This table gives calculated values of the maximum zone-centre phonon frequency without LO shift, Young's modulus and minimum optical phonon frequency for 11 crystals that contain bismuth. The calculations used PET-OMAD-S and were carried out in UPET.

```
crystal        structure  max. phonon at Γ, no LO shift (cm⁻¹)  Young's modulus (GPa)  min. optical phonon at Γ (cm⁻¹)
Mg3Cu3Bi4          P-43m                                191.50                     10                              -43
AlInBi2             P3m1                                258.51                     41                               26
NaV2BiO7              C2                                899.08                     53                               86
Cd3Pd3Bi2             Pm                                168.99                     54                               36
Ca2Mg4Bi3P          P3m1                                296.34                     60                               43
LaAuBiSb            Pmm2                                138.13                     70                               29
Al5BiSb4           I-4m2                                337.16                     71                               44
Al2InBiP2             Cm                                428.20                     75                               52
GaIr2Bi            P-6m2                                174.89                    117                               84
WBiP              Pmn2_1                                411.18                    133                               47
YNiBi       half-Heusler                                185.84                    133                              148
```

A higher minimum optical phonon frequency is, for the most part, accompanied by a higher Young's modulus. One deviation concerns NaV2BiO7 and Al5BiSb4. The minimum optical phonon frequency is higher for NaV2BiO7, at 86 cm⁻¹ against 44 cm⁻¹, but the Young's modulus of NaV2BiO7, 53 GPa, is lower than that of Al5BiSb4, 71 GPa. The phonon frequencies are tabulated with imaginary values shown as negative. An imaginary frequency signifies that this form of the structure is not stable.